Below are volume per atom, Young's modulus and Debye temperature of 10 crystals of four elements, calculated with r2SCAN using the unnamed plane-wave code.

| crystal | volume per atom (Å³) | Young's modulus (GPa) | elastic Debye temperature (K) |
|---|---|---|---|
| Ta3Mo3CN5 (P2) | 10.49 | 571 | 660.1 |
| Al3CoNiRu (P4mm) | 12.16 | 301 | 605.9 |
| AlB2SbP2 (P3m1) | 16.82 | 193 | 588.2 |
| TaAlCoNi (P4mm) | 12.69 | 260 | 437.5 |
| BaLaZr2O6 (Fm-3m) | 14.61 | 153 | 410.6 |
| TaWMoAs3 (P3m1) | 16.55 | 285 | 407.7 |
| Sc4Au4GeSn3 (P-43m) | 21.94 | 129 | 282.6 |
| AlInCu2Se4 (I-4) | 23.05 | 71 | 264.4 |
| GaIn3Sb2P2 (Cmm2) | 28.67 | 76 | 258.6 |
| KNaAl2Te4 (I422) | 31.17 | 33 | 186.1 |

At 571 GPa, the Young's modulus of Ta3Mo3CN5 is the highest here. The Young's modulus of KNaAl2Te4, 33 GPa, is the lowest. Crystals with a higher Young's modulus mostly have a smaller volume per atom. One exception is AlB2SbP2. Its Young's modulus is higher than that of BaLaZr2O6 (193 GPa vs 153 GPa), but its volume per atom is larger (16.82 Å³ vs 14.61 Å³). The 3 crystals that contain tantalum have a mean Young's modulus of 372 GPa, the others 137 GPa.